Table of minimum optical phonon frequency, volume per atom and maximum zone-centre phonon frequency without LO shift, crystals of space group P3m1

Here are minimum optical phonon frequency, volume per atom and maximum zone-centre phonon frequency without LO shift of 11 crystals of space group P3m1. Every number comes from a PBEsol calculation in GPAW 26.7.0.

```
crystal   min. optical phonon at Γ (cm⁻¹)  volume per atom (Å³)  max. phonon at Γ, no LO shift (cm⁻¹)
Ag2ICl                                 14                29.598                                 188.6
CdPbSe2                                14                32.612                                 180.3
ScGaSb2                                23                31.702                                 229.9
CuAgBrCl                               24                23.517                                 242.4
SiGe7                                  49                22.538                                 392.4
Li2BrCl                                56                22.639                                 372.6
Al2SbP                                 64                24.514                                 411.7
InBP2                                  72                17.690                                 702.6
AlCuAg                                 84                14.606                                 295.9
ZnGeN2                                117                11.550                                 781.5
BaAlSiH                               146                20.422                                1231.2
```

Sorting by minimum optical phonon frequency roughly sorts by maximum zone-centre phonon frequency without LO shift as well, with a higher minimum optical phonon frequency usually meaning a higher maximum zone-centre phonon frequency without LO shift. Compare AlCuAg with SiGe7: minimum optical phonon frequency 84 cm⁻¹ against 49 cm⁻¹, so AlCuAg has the higher minimum optical phonon frequency. Its maximum zone-centre phonon frequency without LO shift, 295.9 cm⁻¹, is still lower than the 392.4 cm⁻¹ of SiGe7. For the 3 entries that contain aluminium, the average minimum optical phonon frequency comes to 98 cm⁻¹, and for the remainder to 46 cm⁻¹.